Calculated net spin moments per atom: crystals that contain tantalum

Calculated net spin moments per atom are given here for 15 crystals that contain tantalum. The method is PBEsol, and the program is the unnamed code. The mean atomic mass is not a calculated result. It follows from the formula.

```
crystal              mean atomic mass (u)  net moment per atom (μB)
TaCo5 (C2/m)                        79.27                     0.828
Ba2TaFeO6 (Fm-3m)                   60.74                     0.497
YTa3Mn3Ge6 (P6mm)                   94.80                     0.461
TaVO4 (Pnc2)                        49.31                     0.333
TaVO4 (Pmn2_1)                      49.31                     0.319
Ta4FeTe4Se4 (F-43m)                123.53                     0.311
TiTa2CrO8 (Imm2)                    49.15                     0.291
TaV2WO8 (Cmm2)                      49.56                     0.232
TaRuPb2O6 (P4/mmm)                  79.24                     0.098
Ta5V5N12 (P321)                     60.34                     0.086
TiTa2NbO8 (Imm2)                    52.56                     0.064
Ta3FeS6 (P6_322)                    79.11                     0.057
TaRuO4 (Cmmm)                       57.67                     0.043
Ti2TaAl3Co6 (Pmm2)                  59.27                     0.033
TaVC2 (Pmm2)                        63.98                     0.000
```

At 0.828 μB, TaCo5 has the largest net spin moment per atom in the table. At the other end stands TaVC2, with 0.000 μB. In this table the mean atomic mass and the net spin moment per atom show no clear relation. For Ba2TaFeO6 the mean atomic mass is 60.74 u, close to the 60.34 u of Ta5V5N12. The net spin moment per atom of Ba2TaFeO6, 0.497 μB, differs clearly from the 0.086 μB of Ta5V5N12.